**Summary of computed band gaps for crystals with the half-Heusler structure**

For 9 crystals with the half-Heusler structure, the band gaps were calculated with LDA using FLEUR. The results are given in the table below. Prior to these calculations, the structures were relaxed with PBEsol. Unlike the other columns, the mean atomic mass was derived from the chemical formula rather than from the calculations.

```
crystal,mean atomic mass (u),band gap (eV)
ZrPdSn,105.5,0.52
LiZnP,34.4,1.15
HfPtSi,133.9,1.34
MnCoS,48.6,0.00
PdPtSi,109.9,0.00
NbFeSb,90.2,0.51
TiPtSi,90.3,0.88
YPdBi,134.8,0.00
ZrPtSi,104.8,1.40
```

The band gap and the mean atomic mass did not show any consistent trend with respect to each other in this set. The 3 crystals that contain palladium had a mean band gap of 0.17 eV, compared with 0.88 eV for the remainder. Replacing one element by the next one down its group did not shift the band gap in a consistent direction: TiPtSi 0.88 eV, ZrPtSi 1.40 eV, HfPtSi 1.34 eV.

Calculations with LDA generally underestimate band gaps relative to measurement.